**Surface energy, work function, mean nearest-neighbour distance and density of states near the Fermi level for films that contain silicon**

This page collects calculated surface energy, work function, mean nearest-neighbour distance and density of states near the Fermi level for 14 films that contain silicon. The calculations used PBEsol as implemented in GPAW.

```
crystal         crystal structure    film  surface energy (J/m²)  work function (eV)  mean nearest-neighbour distance (Å)  DOS within 0.2 eV of the Fermi level (states/eV per atom)
WSiC2(11-20)                  R3m   9.3 Å                    2.2               4.726                                 1.90                                                        0.4
Si2GeC(10-10)              P6_3mc   8.8 Å                    0.6               5.051                                 2.02                                                        0.4
CoNiSiGe(001)              P2_1/m  17.5 Å                    2.0               4.562                                 2.28                                                        0.5
CoNiSi4(100)               P4/nmm   7.5 Å                    1.8               5.042                                 2.30                                                        0.4
IrSi(001)                    Pnma   9.4 Å                    2.5               4.842                                 2.38                                                        0.5
TiPdSi2(110)               Pmc2_1   8.8 Å                    1.2               4.546                                 2.46                                                        0.6
Re2SiGe(100)                 P2_1   9.6 Å                    2.2               4.537                                 2.46                                                        0.7
Sc2Pt3Si2(010)               Pbam   4.3 Å                    2.0               3.863                                 2.52                                                        0.7
WMoSi4(110)                  C2/m   5.9 Å                    2.5               4.995                                 2.52                                                        0.6
TiVSi2(100)                  Immm   5.1 Å                    2.1               4.150                                 2.53                                                        0.8
HfSi(001)                    Pnma  13.0 Å                    2.6               4.105                                 2.55                                                        0.6
NbWSi2Ge2(010)                 Cm   4.9 Å                    2.3               4.749                                 2.55                                                        0.6
Ta3Si2Ge4(001)               C222  20.0 Å                    2.0               4.411                                 2.61                                                        0.6
ScHfSi(11-20)            P6_3/mmc   9.3 Å                    1.5               3.265                                 2.80                                                        1.2
```

The work function is largest for Si2GeC(10-10) and smallest for ScHfSi(11-20), with values of 5.051 eV and 3.265 eV. Sorting by work function roughly reverses the order by density of states near the Fermi level: a larger work function mostly goes with a lower density of states near the Fermi level. An exception appears with WMoSi4(110), whose work function of 4.995 eV exceeds that of CoNiSiGe(001) (4.562 eV). Its density of states near the Fermi level, 0.6 states/eV per atom, is nevertheless higher than that of CoNiSiGe(001), 0.5 states/eV per atom.